### Table: mean nearest-neighbour distance and density of crystals of space group Pmmm

This table covers 8 crystals of space group Pmmm. It shows mean nearest-neighbour distance and density. These were computed with PET-MAD-S 1.6, using UPET. Unlike the other columns, the mean atomic mass is not computed. The formula gives it.

| crystal | mean nearest-neighbour distance (Å) | density (g/cm³) | mean atomic mass (u) |
|---|---|---|---|
| AgAu7 | 2.9233 | 17.4 | 185.8 |
| Ta5NbC6 | 2.2250 | 13.3 | 89.1 |
| ZrHf3C4 | 2.3246 | 11.1 | 84.3 |
| Hf2TaNbGe4 | 2.6700 | 10.9 | 115.2 |
| ZrHf7Si8 | 2.6902 | 9.2 | 97.8 |
| Ga3Cd5 | 2.9769 | 7.8 | 96.4 |
| Ti3VSi4 | 2.5722 | 4.5 | 38.4 |
| ScVH2 | 1.8416 | 3.9 | 24.5 |

The largest mean nearest-neighbour distance in the table belongs to Ga3Cd5. The smallest belongs to ScVH2. As a rule, a larger mean nearest-neighbour distance comes with a higher mean atomic mass. The rule is not strict. The tendency does not hold for Ga3Cd5 and Hf2TaNbGe4. The mean nearest-neighbour distance is 2.9769 Å for Ga3Cd5 and 2.6700 Å for Hf2TaNbGe4. The mean atomic mass is 96.4 u for Ga3Cd5 and 115.2 u for Hf2TaNbGe4, so lower for Ga3Cd5.